The following change in volume per atom, distance to the site's neighbours and maximum gap near the Fermi level values were obtained from VASP calculations with rev-vdW-DF2. The set comprised 8 point defects in crystals that contain germanium.

<table>
<tr><th>crystal</th><th>crystal structure</th><th>defect</th><th>change in volume (%)</th><th>mean distance to neighbours (Å)</th><th>max. gap near the Fermi level (eV)</th></tr>
<tr><td>GeBiSbSe4</td><td>R3m</td><td>Mg-doped, cell of 28 atoms</td><td>-2.0</td><td>2.80</td><td>0.22</td></tr>
<tr><td>ScGe2SbTe5</td><td>P3m1</td><td>5% P</td><td>-1.9</td><td>2.76</td><td>0.31</td></tr>
<tr><td>GeBi4Te7</td><td>P-3m1</td><td>4.76% As</td><td>-1.8</td><td>3.08</td><td>0.38</td></tr>
<tr><td>Ge2TeS</td><td>R3m</td><td>14.3% N</td><td>-1.4</td><td>1.97</td><td>0.55</td></tr>
<tr><td>ScGe2SbSe5</td><td>P3m1</td><td>12.5% Ga</td><td>-0.3</td><td>2.83</td><td>0.42</td></tr>
<tr><td>Ge4SnTe5</td><td>R3m</td><td>6.67% I</td><td>-0.1</td><td>3.25</td><td>0.37</td></tr>
<tr><td>GeSb2Te4</td><td>R3m</td><td>B-doped, cell of 28 atoms</td><td>0.0</td><td>2.22</td><td>0.41</td></tr>
<tr><td>ScGeBiTe4</td><td>R3m</td><td>Sb-doped, cell of 28 atoms</td><td>1.6</td><td>3.09</td><td>0.63</td></tr>
</table>

The largest maximum gap near the Fermi level in the table belonged to Sb-doped ScGeBiTe4, at 0.63 eV, and the smallest to Mg-doped GeBiSbSe4, at 0.22 eV. A larger maximum gap near the Fermi level mostly went together with a larger change in volume per atom. Ge2TeS with 14.3% N and Ge4SnTe5 with 6.67% I went against this trend. Ge2TeS with 14.3% N had the larger maximum gap near the Fermi level of the two (0.55 eV against 0.37 eV), yet its change in volume per atom was smaller: -1.4 % against -0.1 %. Averaged over the 4 crystals that contain antimony, the maximum gap near the Fermi level was 0.34 eV. For the rest it was 0.48 eV.